**The density and mean nearest-neighbour distance of crystals of space group Cm compared**

For this exercise we take 8 crystals of space group Cm and tabulate their density and mean nearest-neighbour distance, values that were calculated with vdW-DF-cx using SIESTA. The mean atomic mass in the table is not a result of the calculations but follows directly from the formula.

```
crystal       density (g/cm³)  mean atomic mass (u)  mean nearest-neighbour distance (Å)
InSbTe3                 6.544                 123.9                                2.996
LaYC2I2                 5.427                  84.3                                2.314
Ge2Sn3C                 5.713                  85.6                                2.417
GeSnS2                  4.755                  63.9                                2.727
In4B2Sb2AsP3            5.676                  74.4                                2.386
ScVAs2I2                4.894                  83.3                                2.632
InSb3Te4Se2             6.211                 114.8                                2.917
Ga2In2Sb3As             5.433                 101.2                                2.632
```

Broadly speaking, the crystals with a higher mean atomic mass are also those with a higher density, though the link is a tendency rather than a rule. One exception is LaYC2I2 compared with In4B2Sb2AsP3. Its mean atomic mass of 84.3 u exceeds the 74.4 u of In4B2Sb2AsP3, while its density of 5.427 g/cm³ is lower than the 5.676 g/cm³ of In4B2Sb2AsP3. The heavier atoms of LaYC2I2 would by themselves raise its density, yet LaYC2I2 is still less dense than In4B2Sb2AsP3. What makes the difference is that each of its atoms takes up more room, 25.79 Å³ against 21.75 Å³, and since density is mean atomic mass divided by volume per atom, this is enough to reverse the order. Averaging the density over the 4 crystals that contain indium gives 5.966 g/cm³, compared with 5.197 g/cm³ for the rest. The density ranges from 4.755 g/cm³ for GeSnS2 up to 6.544 g/cm³ for InSbTe3. We should add that calculations like these do not establish that all of the crystals can be made. Some of them exist only on paper.